What follows is a table of 10 crystals of space group R3m. The volume per atom and band gap in it were calculated at the r2SCAN+rVV10 level with the unnamed plane-wave code.

```
crystal     volume per atom (Å³)  band gap (eV)
Al3GaAs2P2                  21.5          1.696
AlGa3As2P2                  21.3          1.550
In2GeTe4                    29.9          0.000
Al2O3                        9.0          5.058
Si6GeC7                     10.5          2.006
Zn2AsBr                     24.8          0.000
AlInP2                      22.9          1.503
Ag2HN                       13.0          0.000
HfSi6C7                     11.0          1.236
NbSnPbC                     22.5          0.000
```

Among the 4 crystals that contain aluminium, the mean band gap is 2.452 eV. The remaining crystals give 0.540 eV. As a rough rule, crystals with a larger volume per atom here tend to have a smaller band gap, though not in every case. For AlInP2 and Ag2HN, the volume per atom is 22.9 Å³ and 13.0 Å³, and the band gap is 1.503 eV and 0.000 eV. Here the crystal with the larger volume per atom has the larger band gap, against the tendency.